Here 8 crystals of space group R3 that contain oxygen are set out with their elastic constant C13, elastic constant C11 and minimum optical phonon frequency. None of these figures is measured: each was computed with PBEsol in VASP.

```
crystal	C13 (GPa)	C11 (GPa)	min. optical phonon at Γ (cm⁻¹)
ScAl2GaO6	121.35	385	193
YGa2InO6	117.68	302	132
In3BiO6	101.70	248	107
CaZn5O6	96.60	181	96
Sc2SnPbO6	94.87	255	82
Mg2TiGeO6	92.31	334	198
Mg2SiGeO6	82.10	396	242
TiPbBi2O6	63.74	161	77
```

At one end of the range of minimum optical phonon frequencies stands Mg2SiGeO6, with 242 cm⁻¹. At the other end is TiPbBi2O6, with 77 cm⁻¹. As a general tendency, where the elastic constant C11 is higher, the minimum optical phonon frequency is higher too. Compare ScAl2GaO6 with Mg2TiGeO6. The elastic constant C11 of ScAl2GaO6 is higher (385 GPa against 334 GPa), while its minimum optical phonon frequency is lower (193 cm⁻¹ against 198 cm⁻¹).

We cannot tell from such calculations whether every crystal here can be made, and some are known only on paper.